Table of maximum atomic spin moments for crystals of the CsCl type

The table lists the maximum atomic spin moments of 8 crystals of the CsCl type, as calculated with r2SCAN in VASP. The crystal structures had previously been relaxed with PBEsol. Unlike the other columns, the mean atomic mass is derived directly from the formula rather than calculated.

```
crystal  max. spin moment of an atom (μB)  mean atomic mass (u)
BeCo                                 0.50                    34
TiCu                                 0.70                    56
FeCo                                 3.00                    57
ZrV                                  2.09                    71
ZrCu                                 0.00                    77
FeRh                                 3.35                    79
MnHg                                 4.05                   128
GdIn                                 6.93                   136
```

In most cases, the maximum atomic spin moment is larger where the mean atomic mass is higher. One departure is seen for ZrCu, whose mean atomic mass of 77 u is higher than the 56 u of TiCu, while its maximum atomic spin moment of 0.00 μB is smaller than the 0.70 μB of TiCu. Values of maximum atomic spin moment extend from 0.00 μB, calculated for ZrCu, up to 6.93 μB, calculated for GdIn.